Band gaps of crystals that contain hafnium

The band gaps of 8 crystals that contain hafnium were calculated with LDA in GPAW 26.7.0 and are tabulated below. The calculations use structures relaxed earlier with PBE. The mean atomic mass follows directly from the composition and is not a result of the calculations.

| crystal | band gap (eV) | mean atomic mass (u) |
|---|---|---|
| SrHfAl2O6 (R32) | 3.56 | 42 |
| CaHfO3 (cubic perovskite) | 3.51 | 53 |
| BaSrHf2O6 (P4/mmm) | 3.46 | 68 |
| HfZn2GeO6 (R3) | 2.75 | 48 |
| YZr2Hf (P3m1) | 0.00 | 112 |
| BaHfGe (P4/nmm) | 0.00 | 129 |
| HfNbC2 (P4/mmm) | 0.00 | 74 |
| HfWO4 (P2/c) | 0.00 | 71 |

- The 5 crystals that contain oxygen have a mean band gap of 2.66 eV, the others one of 0.00 eV.
- The band gap broadly runs against the mean atomic mass: crystals whose mean atomic mass is higher mostly have a smaller band gap.
- Although the mean atomic mass of CaHfO3 is higher than that of HfZn2GeO6 (53 u against 48 u), its band gap is larger (3.51 eV against 2.75 eV).